Results for the formation energy, volume per atom and net spin moment per atom outside the frozen 4f shells of crystals of space group Pmmn

Calculations with PBE in VASP 6.6.1 gave the formation energy, volume per atom and net spin moment per atom outside the frozen 4f shells for 12 crystals of space group Pmmn, which are tabulated below. The mean atomic mass in the table was obtained directly from the formula and not from the calculations.

```
crystal	formation energy (eV/atom)	volume per atom (Å³)	net moment per atom, without frozen 4f (μB)	mean atomic mass (u)
PrCo8P5	-0.72	12.24	0.02	54.80
TmNi8P5	-0.63	12.41	0.00	56.67
ErFe2Co6As5	-0.33	13.79	0.41	71.94
PrCo8As5	-0.35	13.94	0.00	70.50
HoNi4S7	-0.86	17.07	0.00	52.01
Ho3Mn5Cu2Au4	-0.14	18.50	1.27	120.32
TbCr2As2	-0.35	18.69	0.00	82.55
Dy3Al6Fe2	-0.33	18.86	0.32	69.19
Tm3V2Ga6	-0.43	18.91	0.00	93.36
NdIn6Co3	-0.14	20.33	0.18	101.00
Nd3Fe6Bi2Sb3	-0.22	21.24	0.01	110.79
Tm2HfV2Sb6	-0.48	23.25	0.00	122.62
```

In general, a larger volume per atom went together with a higher mean atomic mass, although not in every case. Against this tendency, the volume per atom of Tm3V2Ga6 (18.91 Å³) exceeded that of Ho3Mn5Cu2Au4 (18.50 Å³), while the mean atomic mass of Tm3V2Ga6, at 93.36 u, was lower than that of Ho3Mn5Cu2Au4, at 120.32 u. Averaged over the 4 crystals that contain cobalt, the volume per atom was 15.07 Å³. The remaining crystals averaged 18.62 Å³.